# Overview of lattice parameters a in crystals of the Cu3Au type that contain copper

The table lists the lattice parameters a of 13 crystals of the Cu3Au type that contain copper, calculated with PBE in VASP 6.6.1. Unlike the other columns, the mean atomic mass follows from the formula alone.

```
crystal  mean atomic mass (u)  a (Å)
Mn3Cu                      57   3.53
CuMo3                      88   3.90
Cu3S                       56   3.70
BaCu3                      82   4.49
CuP3                       39   3.85
Cu3Se                      67   3.81
RbCu3                      69   4.35
CsCu3                      81   4.48
Hf3Cu                     150   4.29
CuGe3                      70   4.11
Tl3Cu                     169   4.72
Cs3Cu                     116   6.45
CuW3                      154   3.93
```

The mean atomic mass mostly increases along with the lattice parameter a, with some exceptions. One exception is BaCu3 compared with CuW3. Its lattice parameter a of 4.49 Å exceeds the 3.93 Å of CuW3, while its mean atomic mass of 82 u is lower than the 154 u of CuW3. Across the table, Cs3Cu is at the top end of the lattice parameter a range with 6.45 Å, and Mn3Cu is at the bottom end with 3.53 Å. Despite a similar lattice parameter a of 4.35 Å for RbCu3 and 4.29 Å for Hf3Cu, the two differ in mean atomic mass: 69 u against 150 u.